For 10 crystals that contain germanium, minimum direct gap, volume per atom and formation energy were calculated with PBE in Quantum ESPRESSO, and the table gives the results.

| crystal | minimum direct gap (eV) | volume per atom (Å³) | formation energy (eV/atom) |
|---|---|---|---|
| TiBe2GeO6 (R3) | 3.2 | 9.9 | −2.2598 |
| Ge2N2O (C2/m) | 0.8 | 10.6 | −0.4004 |
| ZrTiGe2O8 (Immm) | 1.4 | 10.8 | −2.3353 |
| Lu2Ge2O7 (Fd-3m) | 3.5 | 10.9 | −2.6233 |
| Cd2SiGeO6 (R3) | 1.9 | 11.3 | −1.6760 |
| TiGeO3 (cubic perovskite) | 2.2 | 11.7 | −1.9872 |
| HfGe2SnO6 (P4/mmm) | 1.6 | 13.6 | −1.5617 |
| Zn5Ge3O8 (Pm) | 1.7 | 14.3 | −1.2108 |
| HfSi2Ge3 (P3m1) | 0.4 | 24.1 | 0.2259 |
| Ag2GePbSe4 (I-4) | 1.0 | 29.7 | −0.2395 |

Of all entries, HfSi2Ge3 has the highest formation energy (0.2259 eV/atom) and Lu2Ge2O7 the lowest (−2.6233 eV/atom). Formation energy and minimum direct gap tend to move in opposite directions in this table. An exception is Cd2SiGeO6. Its formation energy, −1.6760 eV/atom, is higher than that of ZrTiGe2O8, −2.3353 eV/atom, but its minimum direct gap, 1.9 eV, is larger than the 1.4 eV of ZrTiGe2O8.